Values of volume per atom, density and minimum direct gap for crystals of space group R3m that contain phosphorus

Calculations with PBEsol in Quantum ESPRESSO 7.5 yield the volume per atom, density and minimum direct gap of the 17 crystals of space group R3m that contain phosphorus in the table.

| crystal | volume per atom (Å³) | density (g/cm³) | minimum direct gap (eV) |
|---|---|---|---|
| In5AsP4 | 25.89 | 4.958 | 0.230 |
| Ga7As6P | 22.31 | 5.149 | 0.554 |
| Zn2PI | 24.90 | 4.813 | 0.785 |
| Ga5As3P2 | 21.62 | 4.880 | 0.819 |
| NaPTeSe | 23.66 | 4.571 | 0.989 |
| Ga3InP4 | 21.35 | 4.355 | 1.011 |
| BaPH | 23.65 | 3.963 | 1.022 |
| ScGaAsP | 24.11 | 3.799 | 1.180 |
| Ga5AsP4 | 20.58 | 4.417 | 1.266 |
| AlBP2 | 15.82 | 2.617 | 1.450 |
| AlPN2 | 10.31 | 3.461 | 1.462 |
| AlInP2 | 22.76 | 3.716 | 1.525 |
| SrPH | 19.94 | 3.320 | 1.534 |
| ZnGaPS | 19.70 | 4.175 | 1.760 |
| Al7As6P | 22.53 | 3.524 | 1.903 |
| Al7GaP8 | 20.40 | 2.576 | 2.116 |
| Al7AsP6 | 20.77 | 2.568 | 2.154 |

A higher density mostly goes with a smaller minimum direct gap. An exception is ZnGaPS: its density is higher than that of AlBP2 (4.175 g/cm³ against 2.617 g/cm³), yet its minimum direct gap is larger (1.760 eV against 1.450 eV).

The mean density is 3.077 g/cm³ for the 6 crystals that contain aluminium and 4.400 g/cm³ for all others. At the extremes of density stand Ga7As6P with 5.149 g/cm³ and Al7AsP6 with 2.568 g/cm³.